The values in the table come from PBE+D3(BJ) calculations in GPAW and give the density, volume per atom and minimum direct gap of 9 crystals of space group P3m1 that contain tellurium. The mean atomic mass in the table is not a result of the calculations but follows from the formula.

| crystal | density (g/cm³) | mean atomic mass (u) | volume per atom (Å³) | minimum direct gap (eV) |
|---|---|---|---|---|
| Bi2TeSe | 8.320 | 156.1 | 31.2 | 0.196 |
| Ga6In2Te3Se5 | 5.335 | 89.1 | 27.7 | 0.348 |
| Ga7InTe8 | 5.536 | 101.5 | 30.4 | 0.358 |
| Zn2TeSe | 5.537 | 84.3 | 25.3 | 0.566 |
| AlGa2InTe4 | 5.265 | 99.0 | 31.2 | 0.608 |
| Al2Ga5InTe8 | 5.213 | 96.1 | 30.6 | 0.642 |
| Al8Te4Se3S | 3.840 | 62.2 | 26.9 | 1.136 |
| MgCdTe2 | 4.847 | 98.0 | 33.6 | 1.417 |
| ZrMoTeO8 | 4.002 | 40.3 | 16.7 | 3.294 |

MgCdTe2 has the largest volume per atom in the table, 33.6 Å³, and ZrMoTeO8 has the smallest, 16.7 Å³. The table shows a general tendency for the volume per atom to increase along with the mean atomic mass, although not in every case. The tendency does not hold for Ga7InTe8 and MgCdTe2. With 101.5 u against 98.0 u, Ga7InTe8 has the higher mean atomic mass, yet its volume per atom is smaller: 30.4 Å³ against 33.6 Å³.